Lattice parameter a, formation energy and static permittivity for a set of crystals of space group R3c that contain oxygen

With PBE in VASP 6.6.1, the lattice parameter a, formation energy and static permittivity were calculated for 15 crystals of space group R3c that contain oxygen. The table collects the results.

| crystal | a (Å) | formation energy (eV/atom) | static relative permittivity |
|---|---|---|---|
| AlGaO3 | 4.9368 | −2.4103 | 13.43 |
| ScAlO3 | 5.1097 | −3.2342 | 16.24 |
| LiNbO3 | 5.1858 | −2.6161 | 36.93 |
| LiTaO3 | 5.1931 | −2.7290 | 43.38 |
| AlInO3 | 5.1987 | −2.2349 | 14.18 |
| MgHfO3 | 5.2945 | −3.2161 | 17.66 |
| MgZrO3 | 5.3250 | −3.1348 | 20.37 |
| GaInO3 | 5.3299 | −1.6617 | 16.16 |
| ZrZnO3 | 5.3559 | −2.5619 | 40.56 |
| LuGaO3 | 5.4025 | −2.6225 | 16.94 |
| AlBiO3 | 5.4215 | −2.0834 | 50.40 |
| ScInO3 | 5.4669 | −2.5194 | 17.71 |
| NaNbO3 | 5.5442 | −2.5480 | 39.79 |
| YScO3 | 5.5909 | −3.5487 | 19.82 |
| LuYO3 | 5.7175 | −3.6169 | 16.18 |

The highest formation energy in the table belongs to GaInO3, at −1.6617 eV/atom, and the lowest to LuYO3, at −3.6169 eV/atom. Sorting the entries by formation energy does not put them in any recognisable order of lattice parameter a.